Effective hole mass and effective electron mass of crystals that contain selenium

Below are effective hole mass and effective electron mass of 9 crystals that contain selenium. They come from LDA calculations run in FLEUR. Structure relaxation was done separately, with PBEsol. Unlike the other columns, the mean atomic mass follows from the formula and was not calculated.

```
crystal,hole mass (mₑ),mean atomic mass (u),electron mass (mₑ)
LiCoSeO (R3m),3.32,40.21,1.87
K3BaSe2Cl (P4/mmm),0.49,64.00,0.33
Ca3Te2Se (P-6m2),0.43,75.73,0.48
Pb4TeSeS2 (P3m1),0.42,137.44,0.23
BeCdSeS (R3m),0.37,58.11,0.17
RbScSe2 (R-3m),0.36,72.09,0.60
MgZnSe2 (P3m1),0.32,61.91,0.12
Zn2Cd2SeS3 (P3m1),0.28,66.34,0.11
ZnCdSe2 (P-4m2),0.14,83.93,0.06
```

On the whole, the effective electron mass follows the effective hole mass upward. The tendency does not hold for K3BaSe2Cl and RbScSe2. K3BaSe2Cl has a larger effective hole mass (0.49 mₑ vs. 0.36 mₑ). Its effective electron mass is nonetheless smaller (0.33 mₑ vs. 0.60 mₑ). The mean effective electron mass is 0.10 mₑ among the 3 crystals that contain zinc. It is 0.61 mₑ among the others.